Here you'll find 11 crystals that contain indium. For each, the formation energy and volume per atom were calculated with LDA in GPAW.

| crystal | structure | formation energy (eV/atom) | volume per atom (Å³) |
|---|---|---|---|
| InS | I4/mcm | −0.504 | 23.0 |
| ScInN2 | P4/mmm | −1.087 | 11.5 |
| YAlIn2N4 | P2/m | −0.762 | 11.7 |
| GaIn3As3P | Pmm2 | −0.232 | 25.3 |
| VInPb2O6 | P4/mmm | −1.786 | 12.4 |
| YInAg3Au | R3m | −0.368 | 18.8 |
| Al2In4B2Sb3As5 | P1 | 0.034 | 24.0 |
| In6As4PN | Pmm2 | −0.136 | 24.3 |
| GaInS2 | P-6m2 | −0.647 | 22.7 |
| GaInBi2 | P-4m2 | 0.030 | 33.3 |
| In3Sb | Cu3Au type | 0.040 | 25.1 |

There is a general tendency here: the formation energy is mostly higher where the volume per atom is larger. GaIn3As3P doesn't follow this tendency: its volume per atom is larger than that of Al2In4B2Sb3As5 (25.3 Å³ against 24.0 Å³), yet its formation energy is lower (−0.232 eV/atom against 0.034 eV/atom). GaInBi2 comes out on top for volume per atom with 33.3 Å³, while ScInN2 sits at the bottom with 11.5 Å³. On average, the volume per atom is 27.1 Å³ for the 3 crystals that contain gallium and 18.9 Å³ for the rest.